Calculated surface energy and work function for films that contain silicon

Let's start with the table. It has 10 films that contain silicon, and the surface energy and work function for each come from calculations with PBE in GPAW with local orbitals.

\begin{tabular}{lrrrr}
\hline
crystal & crystal structure & film & surface energy (J/m²) & work function (eV) \\
\hline
SiGePb4(101) & P4/mmm & 4.1 Å & 0.4 & 3.61 \\
Pt2SiGe(100) & Pmn2\_1 & 7.3 Å & 1.3 & 4.78 \\
PdPtSi2(100) & Pmn2\_1 & 7.2 Å & 1.5 & 4.81 \\
RuSi(110) & CsCl type & 12.5 Å & 1.6 & 4.93 \\
WSiC2(10-10) & P6\_3mc & 8.1 Å & 1.7 & 4.40 \\
CoSi2(110) & fluorite & 5.7 Å & 1.7 & 4.69 \\
Ru2SiGe(100) & P2\_1 & 9.6 Å & 1.8 & 4.62 \\
MoSiC2(11-20) & P6\_3mc & 4.7 Å & 1.8 & 4.72 \\
HfSi(001) & Pnma & 10.5 Å & 2.3 & 4.04 \\
IrSi(100) & Pnma & 8.4 Å & 2.6 & 4.99 \\
\hline
\end{tabular}

The work function spans from 3.61 eV for SiGePb4(101) up to 4.99 eV for IrSi(100). So here the work function doesn't follow the surface energy in any obvious way.